We use SIESTA 5.4.2 to calculate, with optB88-vdW, the maximum zone-centre phonon frequency without LO shift, mean nearest-neighbour distance and minimum optical phonon frequency of 10 crystals of three elements. The table collects the results.

| crystal | max. phonon at Γ, no LO shift (cm⁻¹) | mean nearest-neighbour distance (Å) | min. optical phonon at Γ (cm⁻¹) |
|---|---|---|---|
| Li2Au3H6 (C2/m) | 2123.8 | 1.7613 | -282.9 |
| GaBP2 (P-4m2) | 656.0 | 2.1409 | 164.2 |
| HfIN (R-3m) | 598.0 | 2.4587 | 61.6 |
| ScInN2 (R-3m) | 566.0 | 2.2895 | 130.9 |
| TiSeS (P3m1) | 344.5 | 2.4816 | 118.0 |
| V6NiCu (Pm-3) | 318.4 | 2.3907 | 147.7 |
| ZrSeS (C2/m) | 306.4 | 2.6125 | 59.7 |
| InAgS2 (I-42d) | 303.0 | 2.5309 | 32.5 |
| Ge2SeS (R-3m) | 193.0 | 2.7977 | -110.7 |
| RbKAu2 (Heusler) | 137.9 | 3.4144 | 41.1 |

The mean nearest-neighbour distance is largest for RbKAu2 and smallest for Li2Au3H6: 3.4144 Å against 1.7613 Å. Where the maximum zone-centre phonon frequency without LO shift is higher, the mean nearest-neighbour distance tends to be smaller. The tendency fails for HfIN against ScInN2: the maximum zone-centre phonon frequency without LO shift of HfIN is higher (598.0 cm⁻¹ versus 566.0 cm⁻¹), and still its mean nearest-neighbour distance is larger (2.4587 Å versus 2.2895 Å). In this table, a negative frequency marks an imaginary mode. An imaginary mode tells us that the structure is not stable in this form.